# Films with (001) faces that contain molybdenum and their work function and density of states near the Fermi level

Below, the table shows the work function and density of states near the Fermi level of 14 films with (001) faces that contain molybdenum, as we calculate them with LDA in SIESTA. Before these calculations, we relax the crystal structures with PBEsol.

| crystal | crystal structure | film | work function (eV) | DOS within 0.2 eV of the Fermi level (states/eV per atom) |
|---|---|---|---|---|
| TiMo2(001) | Fmmm | 19.7 Å | 4.78 | 1.029 |
| MoGe2(001) | Pnma | 8.5 Å | 3.99 | 0.486 |
| WMo2(001) | Cmcm | 8.9 Å | 4.59 | 0.920 |
| Fe2MoB4(001) | Immm | 12.5 Å | 4.77 | 0.579 |
| TiMoSi4(001) | P2/c | 8.9 Å | 4.82 | 0.580 |
| WMo2Si6(001) | Immm | 19.2 Å | 4.82 | 0.329 |
| GaMo4S8(001) | F-43m | 4.8 Å | 4.89 | 0.391 |
| MoSi2(001) | I4/mmm | 3.9 Å | 4.51 | 1.230 |
| MnCoMoB4(001) | – | 12 Å, Mn at the surface | 4.69 | 0.460 |
| FeCoMoB4(001) | – | 12 Å, Fe at the surface | 4.83 | 0.402 |
| Al12Mo(001) | Im-3 | 3.8 Å | 4.11 | 0.698 |
| Co2MoB4(001) | – | 12 Å, Co at the surface | 5.17 | 0.406 |
| CoNiMoB4(001) | – | 12 Å, Ni at the surface | 5.12 | 0.267 |
| WMoC(001) | P2_1/c | 6.0 Å | 4.21 | 0.724 |

The work function and the density of states near the Fermi level mostly move in opposite directions: a larger work function usually comes with a lower density of states near the Fermi level. TiMo2(001) does not follow this trend. Its work function is larger than that of MoGe2(001) (4.78 eV against 3.99 eV), but its density of states near the Fermi level is higher (1.029 states/eV per atom against 0.486 states/eV per atom). The work function is almost the same for TiMo2(001) (4.78 eV) and TiMoSi4(001) (4.82 eV). Their densities of states near the Fermi level, 1.029 states/eV per atom and 0.580 states/eV per atom, are clearly different.